# Calculated mean nearest-neighbour distance, band gap and density for crystals of space group C2 that contain germanium

6 crystals of space group C2 that contain germanium. Columns: mean nearest-neighbour distance, band gap and density. Values calculated with RPBE, run in SIESTA 5.4.2. Note on mean atomic mass: derived from the formula only.

```
crystal     mean nearest-neighbour distance (Å)  band gap (eV)  density (g/cm³)  mean atomic mass (u)
TiMoSi3Ge                                 2.555          0.000              5.7                 50.12
Si2GeO6                                   1.664          4.263              3.1                 24.98
Zr2GeO6                                   1.871          4.401              3.0                 39.01
Si6GeSnO16                                1.669          3.597              2.8                 25.66
Si3GeO8                                   1.660          4.462              2.7                 23.74
Ti2GeO6                                   1.806          3.553              2.7                 29.37
```

Range of band gap: from 0.000 eV for TiMoSi3Ge to 4.462 eV for Si3GeO8. In most rows a larger band gap goes with a lower mean atomic mass.

Counterexample: band gap of Zr2GeO6 is larger than that of Si6GeSnO16 (4.401 eV, 3.597 eV), yet the mean atomic mass of Zr2GeO6 is higher (39.01 u, 25.66 u). The band gap of Zr2GeO6 (4.401 eV) is close to that of Si3GeO8 (4.462 eV), but their mean atomic mass values are 39.01 u and 23.74 u. Volumes from RPBE tend to be slightly larger than measured ones, which makes the densities slightly too low.